Density and minimum direct gap of crystals of three elements

I calculated the density and minimum direct gap of 7 crystals of three elements with PBE+SOC, using the unnamed code, and the values are collected in the table below.

| crystal | structure | density (g/cm³) | minimum direct gap (eV) |
|---|---|---|---|
| NaAgTe | P4/nmm | 5.5 | 0.200 |
| TiNiSi | half-Heusler | 5.2 | 1.312 |
| CsSnF3 | cubic perovskite | 4.6 | 1.438 |
| Al2GaSb3 | P3m1 | 4.5 | 0.189 |
| ZrSiC2 | P6_3mc | 4.4 | 0.684 |
| CsSnCl3 | cubic perovskite | 3.3 | 0.675 |
| NaCuCl2 | P3m1 | 2.7 | 0.927 |

The minimum direct gap ranges from 0.189 eV for Al2GaSb3 up to 1.438 eV for CsSnF3. I looked for a trend between minimum direct gap and density, but the values look scattered.